Elastic constant C13 and volume per atom across a set of crystals of space group P4/nmm

The table lists the elastic constant C13 and volume per atom of 11 crystals of space group P4/nmm, all calculated with PBEsol in VASP.

```
crystal  C13 (GPa)  volume per atom (Å³)
CoCu           168                 10.86
ScTiSi          63                 17.61
SrZnPF          41                 17.71
HfGeSe          79                 18.27
SrZnAsF         38                 18.73
GdBrO           16                 20.40
ThTeO           72                 21.04
SrZnSbF         35                 21.28
KCdSb           14                 31.17
KMgSb           14                 31.31
CsCdSb          12                 35.36
```

The elastic constant C13 spans from CsCdSb, at 12 GPa, to CoCu, at 168 GPa. A higher elastic constant C13 usually comes with a smaller volume per atom here, with some exceptions. The trend fails for HfGeSe and ScTiSi. HfGeSe leads in elastic constant C13, 79 GPa to 63 GPa, and yet its volume per atom of 18.27 Å³ is larger than the 17.61 Å³ of ScTiSi. Averaged over the 4 crystals that contain antimony, the elastic constant C13 is 19 GPa, against 68 GPa for the rest. Moving down the group, the elastic constant C13 drops step by step: SrZnPF 41 GPa, SrZnAsF 38 GPa, SrZnSbF 35 GPa.